### Elastic constant C11, elastic constant C33, Young's modulus and maximum zone-centre phonon frequency without LO shift of crystals of three elements

Here we have calculated the elastic constant C11, elastic constant C33, Young's modulus and maximum zone-centre phonon frequency without LO shift for 11 crystals of three elements, using PET-OMAD-S as the method and UPET 0.3.1 as the program, and collected the results in a table.

| crystal | C11 (GPa) | C33 (GPa) | Young's modulus (GPa) | max. phonon at Γ, no LO shift (cm⁻¹) |
|---|---|---|---|---|
| TiRu2Mo (P4/mmm) | 415 | 355.86 | 275.1 | 301 |
| LiNbO2 (P6_3/mmc) | 427 | 254.52 | 259.1 | 674 |
| Hf2Mo3N5 (R-3m) | 375 | 388.89 | 153.5 | 549 |
| Ta2Nb3As5 (R-3m) | 205 | 189.06 | 125.5 | 285 |
| BiAsO4 (I4_1/a) | 201 | 173.59 | 118.7 | 759 |
| Li2CuP (P6_3/mmc) | 177 | 91.00 | 112.0 | 438 |
| TlBiS2 (R-3m) | 78 | 57.88 | 55.8 | 233 |
| GaIn2Se3 (P-3m1) | 78 | 63.48 | 52.2 | 137 |
| Ga2CdSe4 (I-4) | 52 | 53.02 | 50.3 | 249 |
| In3Au2Sn (R3m) | 83 | 83.72 | 34.4 | 131 |
| RbCdSb (P4/nmm) | 42 | 29.44 | 28.9 | 138 |

Reading down the column, we find that the maximum zone-centre phonon frequency without LO shift is highest for BiAsO4, at 759 cm⁻¹, and lowest for In3Au2Sn, at 131 cm⁻¹. The Young's modulus and the maximum zone-centre phonon frequency without LO shift generally go up together here: where the Young's modulus is higher, the maximum zone-centre phonon frequency without LO shift is usually higher too. We should not expect the rule to hold for every pair. For TiRu2Mo and BiAsO4, the Young's modulus values are 275.1 GPa and 118.7 GPa, so TiRu2Mo has the higher one, but the maximum zone-centre phonon frequency without LO shift values are 301 cm⁻¹ and 759 cm⁻¹, and the maximum zone-centre phonon frequency without LO shift of TiRu2Mo is lower. We see the same kind of exception when we compare Ta2Nb3As5 with Li2CuP. The Young's modulus of Ta2Nb3As5 is higher, 125.5 GPa rather than 112.0 GPa, but its maximum zone-centre phonon frequency without LO shift is lower, with 285 cm⁻¹ for Ta2Nb3As5 and 438 cm⁻¹ for Li2CuP.